### Computed mean nearest-neighbour distance and surface energy of films with (0001) faces

Listed are 12 films with (0001) faces with their mean nearest-neighbour distance and surface energy, all calculated with EAM as implemented in LAMMPS 22 Jul 2025.

```
crystal       crystal structure    film  mean nearest-neighbour distance (Å)  surface energy (J/m²)
TaW3(0001)                 R-3m   3.7 Å                                 2.60                   3.06
Co(0001)                    hcp   6.0 Å                                 2.46                   2.42
Fe3Co2(0001)               R-3m   4.1 Å                                 2.36                   2.19
Fe3Ni2(0001)               R-3m  12.1 Å                                 2.41                   1.86
Zr(0001)                    hcp   5.2 Å                                 3.09                   1.52
Ni(0001)                    hcp   4.1 Å                                 2.47                   1.43
Cu(0001)                    hcp  12.6 Å                                 2.53                   1.22
Ag3Au(0001)            P6_3/mmc   4.8 Å                                 2.76                   0.93
Ag(0001)                    hcp   7.3 Å                                 2.87                   0.91
Al(0001)               P6_3/mmc   6.9 Å                                 2.85                   0.85
Au(0001)                    hcp  21.9 Å                                 2.85                   0.78
Mg(0001)                    hcp   7.7 Å                                 3.14                   0.36
```

The mean nearest-neighbour distance of Mg(0001), 3.14 Å, is the largest mean nearest-neighbour distance listed, while that of Fe3Co2(0001), 2.36 Å, is the smallest mean nearest-neighbour distance. Where the surface energy is higher, the mean nearest-neighbour distance is mostly smaller. The tendency does not hold for TaW3(0001) and Fe3Ni2(0001). With a higher surface energy (3.06 J/m² against 1.86 J/m²), TaW3(0001) still has a larger mean nearest-neighbour distance (2.60 Å against 2.41 Å).